## Results for crystals of space group Cmcm: volume per atom, maximum atomic spin moment and formation energy

Below are 18 crystals of space group Cmcm with their volume per atom, maximum atomic spin moment and formation energy, each calculated with PBE using VASP.

| crystal | volume per atom (Å³) | max. spin moment of an atom (μB) | formation energy (eV/atom) |
|---|---|---|---|
| Nb3CrP3 | 15.58 | 2.29 | -0.77 |
| La2Ni3Si6 | 17.47 | 0.00 | -0.56 |
| Sr4CoPd4P5 | 20.17 | 0.47 | -0.89 |
| BaMn2Zn3 | 20.55 | 3.37 | 0.04 |
| V2CuGe4 | 14.80 | 0.00 | -0.07 |
| Co3AsC | 10.48 | 0.00 | 0.01 |
| YZnFe2P3 | 17.41 | 2.25 | -0.52 |
| NaFeF3 | 12.21 | 3.66 | -2.25 |
| SrCoNi4As3 | 15.16 | 0.00 | -0.49 |
| Lu3Co2Si3 | 17.10 | 0.23 | -0.78 |
| Cr2NiB2 | 8.86 | 0.09 | -0.39 |
| Lu2CoSn4 | 23.03 | 0.71 | -0.43 |
| Ti2MnGaSi3 | 14.41 | 1.87 | -0.48 |
| Ba3Mn4Pt4 | 24.17 | 3.74 | -0.32 |
| Ta2CrFe3 | 13.00 | 0.62 | -0.19 |
| Al4NiHg2 | 17.99 | 0.00 | 0.00 |
| La2Ga9Ni3 | 17.30 | 0.00 | -0.49 |
| Zr2CoGe3Sn | 18.27 | 0.00 | -0.42 |

Compare Nb3CrP3 and Lu3Co2Si3. Their formation energies almost agree, -0.77 eV/atom against -0.78 eV/atom, but their maximum atomic spin moments differ clearly, 2.29 μB against 0.23 μB. In these crystals, the maximum atomic spin moment does not follow the formation energy in any clear way. The 3 crystals that contain manganese have a mean maximum atomic spin moment of 2.99 μB, the others a mean of 0.69 μB.